### Crystals that contain oxygen and their calculated maximum zone-centre phonon frequency without LO shift, formation energy, Debye temperature and elastic constant C11

The table below lists the maximum zone-centre phonon frequency without LO shift, formation energy, Debye temperature and elastic constant C11 of 20 crystals that contain oxygen, calculated with SevenNet-l3i5 in SevenNet.

| crystal | max. phonon at Γ, no LO shift (cm⁻¹) | formation energy (eV/atom) | elastic Debye temperature (K) | C11 (GPa) |
|---|---|---|---|---|
| In2CO (P-6m2) | 483.70 | −0.19 | 337 | 165.30 |
| NaScPd6O8 (Pm-3) | 491.07 | −1.03 | 309 | 217.96 |
| ScAlSiO (R-3m) | 714.41 | −1.40 | 410 | 136.99 |
| Cd4SiSnO8 (F-43m) | 732.63 | −1.45 | 319 | 167.61 |
| Sc3ZnO (Pm-3m) | 350.29 | −1.48 | 382 | 137.36 |
| MgZn4O5 (R-3m) | 548.69 | −1.58 | 501 | 266.23 |
| Cu3Si4O12 (Im-3) | 780.14 | −1.71 | 847 | 395.55 |
| CaSn2PbO6 (P4/mmm) | 746.16 | −1.71 | 460 | 271.54 |
| LaTaSe2O2 (R-3m) | 620.27 | −1.71 | 267 | 139.44 |
| Zn3Al2O6 (R3m) | 681.35 | −2.09 | 501 | 231.73 |
| RbZn2BO3F2 (R32) | 1227.82 | −2.20 | 277 | 93.66 |
| Sc2Zn3O6 (R3m) | 646.15 | −2.33 | 477 | 223.06 |
| HfTi2Pb3O9 (P4mm) | 871.01 | −2.39 | 244 | 194.02 |
| Sr2HfPbO6 (P4/mmm) | 716.56 | −2.49 | 425 | 268.78 |
| Ba2ScSbO6 (P4/mmm) | 641.15 | −2.59 | 498 | 248.31 |
| BaAlGaO3F2 (P-62c) | 746.91 | −2.90 | 402 | 135.10 |
| TiO2 (rutile) | 757.05 | −3.02 | 744 | 261.43 |
| Hf2NbO6 (P-3m1) | 558.65 | −3.04 | 486 | 379.04 |
| Ba3Ti2TaO9 (P4/mmm) | 586.59 | −3.05 | 490 | 278.67 |
| LaLuAl2O6 (Fm-3m) | 792.53 | −3.21 | 608 | 324.33 |

- HfTi2Pb3O9 shows the lowest Debye temperature (244 K), and Cu3Si4O12 the highest (847 K).
- Crystals with a higher Debye temperature tend to have a higher elastic constant C11 as well, although the trend is not strict.
- Compare BaAlGaO3F2 with HfTi2Pb3O9. The Debye temperature is 402 K for BaAlGaO3F2 and 244 K for HfTi2Pb3O9, so it is higher for BaAlGaO3F2, yet the elastic constant C11 of BaAlGaO3F2, 135.10 GPa, is lower than the 194.02 GPa of HfTi2Pb3O9.
- Sc2Zn3O6 and Hf2NbO6 are practically equal in Debye temperature (477 K, 486 K) yet differ clearly in elastic constant C11 (223.06 GPa, 379.04 GPa).